**Computed maximum zone-centre phonon frequency without LO shift and static permittivity for crystals that contain selenium**

The table lists the maximum zone-centre phonon frequency without LO shift and static permittivity of 11 crystals that contain selenium, calculated with LDA in Quantum ESPRESSO 7.5.

\begin{tabular}{lrrr}
\hline
crystal & structure & max. phonon at Γ, no LO shift (cm⁻¹) & static relative permittivity \\
\hline
Be2TeSe & I-42d & 585.24 & 8.2 \\
Be3CdSe3S & R3m & 543.89 & 8.9 \\
BeSe & zinc blende & 522.75 & 7.7 \\
SrSe & rock salt & 143.90 & 11.2 \\
MoSe2 & P6\_3/mmc & 357.47 & 14.6 \\
Zn2SeS & P3m1 & 312.59 & 9.3 \\
Mg3SeS2 & P-3m1 & 370.17 & 15.3 \\
MgSe & zinc blende & 279.44 & 7.2 \\
CaSe & rock salt & 191.37 & 11.8 \\
K2Se & antifluorite & 136.38 & 5.7 \\
MgSe & rock salt & 196.96 & 16.9 \\
\hline
\end{tabular}

Across these crystals, the static permittivity gives no clear indication of the maximum zone-centre phonon frequency without LO shift.